On the minimum direct gap and surface energy of films that contain silicon

Using GPAW 26.7.0 with PBEsol, the minimum direct gap and surface energy were computed for 11 films that contain silicon. The table below summarises the results.

\begin{tabular}{lrrrr}
\hline
crystal & crystal structure & film & minimum direct gap (eV) & surface energy (J/m²) \\
\hline
Cs2SiF6(110) & Fm-3m & 12.5 Å & 6.6 & 0.15 \\
Sc2Si2O7(110) & C2/m & 10.2 Å & 4.3 & 0.96 \\
Sc2TiSiO7(010) & Cm & 8.7 Å & 3.9 & 1.27 \\
Si2N2O(010) & Cmc2\_1 & 5.5 Å & 2.8 & 2.15 \\
CdSiCS(11-20) & P3m1 & 10.0 Å & 1.1 & 0.45 \\
SiTe2(110) & I-42d & 11.1 Å & 1.0 & 0.47 \\
Si7C(11-20) & P3m1 & 9.1 Å & 0.6 & 0.81 \\
SiGeP2(010) & Cm & 6.9 Å & 0.5 & 0.71 \\
Y3Si2I(11-20) & P-3m1 & 4.1 Å & 0.5 & 1.09 \\
Mg4SiGe(11-20) & R-3m & 4.5 Å & 0.4 & 0.79 \\
CaSiGe(11-20) & R3m & 9.7 Å & 0.3 & 0.96 \\
\hline
\end{tabular}

The largest minimum direct gap in the table was that of Cs2SiF6(110) (6.6 eV), and the smallest was that of CaSiGe(11-20) (0.3 eV). The values did not reveal any clear connection between the minimum direct gap and the surface energy. For the 3 crystals in the table that contain oxygen, the minimum direct gap averaged 3.7 eV. The remaining crystals averaged 1.4 eV.